For 10 films that contain barium, the ionisation energy, band gap and electron affinity were calculated with PBE0@PBE using GPAW 26.7.0, and the results are given below. Geometries were taken from a prior relaxation with r2SCAN.

```
crystal	crystal structure	film	ionisation energy (eV)	band gap (eV)	electron affinity (eV)
BaMgC2O6(11-20)	R-3m	5.0 Å	8.25	6.522	1.727
BaCl2(001)	Pnma	18.7 Å	7.96	7.122	0.840
BaBr2(001)	Pnma	9.9 Å	7.80	6.433	1.371
BaZrO3(100)	I4/mcm	9.0 Å	7.42	5.999	1.417
BaClF(100)	P4/nmm	6.5 Å	7.16	6.466	0.695
BaSe(001)	rock salt	10.0 Å	5.22	3.570	1.653
BaCd2P2(10-11)	P-3m1	3.4 Å	4.58	2.433	2.146
BaCdAsF(100)	P4/nmm	6.6 Å	4.27	1.966	2.303
BaAgAs(11-20)	P6_3/mmc	9.0 Å	4.07	1.568	2.503
Ba2TlPCl2(11-20)	P-6m2	6.7 Å	3.41	1.496	1.914
```

Of all entries, BaCl2(001) has the largest band gap (7.122 eV) and Ba2TlPCl2(11-20) the smallest (1.496 eV). Across the table, the ionisation energy tends to be higher in crystals whose band gap is larger. Compare BaCl2(001) and BaMgC2O6(11-20): the band gap is 7.122 eV for BaCl2(001) and 6.522 eV for BaMgC2O6(11-20), while the ionisation energy is 7.96 eV and 8.25 eV. So the crystal with the larger band gap here has the lower ionisation energy.